The table covers 13 point defects in crystals that contain nickel. Each row gives the density of states near the Fermi level and defect formation energy as calculated with PBE in VASP 6.6.1.

\begin{tabular}{lrrrr}
\hline
crystal & crystal structure & defect & DOS within 0.4 eV of the Fermi level (states/eV per atom) & defect formation energy (eV) \\
\hline
Co2Ni3Si10 & R-3m & Si interstitial, cell of 46 atoms & 0.239 & 3.710 \\
MnNiP & P-62m & P-on-Mn antisite, cell of 27 atoms & 0.658 & 2.526 \\
Ni3IrSi4 & Pm & Ir interstitial, cell of 33 atoms & 0.292 & 2.056 \\
MnCoNi6 & P4/mmm & Mn vacancy, cell of 31 atoms & 1.221 & 1.835 \\
CaNi2Si2 & I4/mmm & Ni vacancy, cell of 24 atoms & 0.587 & 1.704 \\
AlNi & R-3m & C interstitial, cell of 33 atoms & 0.476 & 1.607 \\
CoNi3Si8 & Cmmm & Si vacancy (next to 2 Co, 2 Ni and 6 Si), cell of 23 atoms & 0.282 & 1.531 \\
HfCoNiSi2 & I-4m2 & Si-on-Ni antisite, cell of 25 atoms & 0.567 & 1.395 \\
Al6Co2Ni3Ir & I4/mmm & Al-on-Ni antisite (14-fold site), cell of 24 atoms & 0.501 & 1.382 \\
NiPd2IrGe2 & P-4m2 & Pd vacancy, cell of 23 atoms & 0.434 & 1.249 \\
FeNiPt & Cm & C interstitial, cell of 37 atoms & 0.956 & 0.798 \\
NiAgO2 & R-3m & Ag vacancy, cell of 27 atoms & 0.474 & 0.333 \\
Fe2CoNi5 & Pmmm & Fe-on-Co antisite, cell of 32 atoms & 0.809 & 0.060 \\
\hline
\end{tabular}

There is no clear trend between the defect formation energy and the density of states near the Fermi level here. Split the table into the 5 crystals that contain silicon and the others: the mean density of states near the Fermi level is 0.393 states/eV per atom for the first group and 0.691 states/eV per atom for the second. Of all entries, the Mn vacancy in MnCoNi6 has the highest density of states near the Fermi level (1.221 states/eV per atom), while the density of states near the Fermi level of the Si interstitial in Co2Ni3Si10 is lowest (0.239 states/eV per atom). The defects are neutral, and their energies are for atoms exchanged with the pure elements.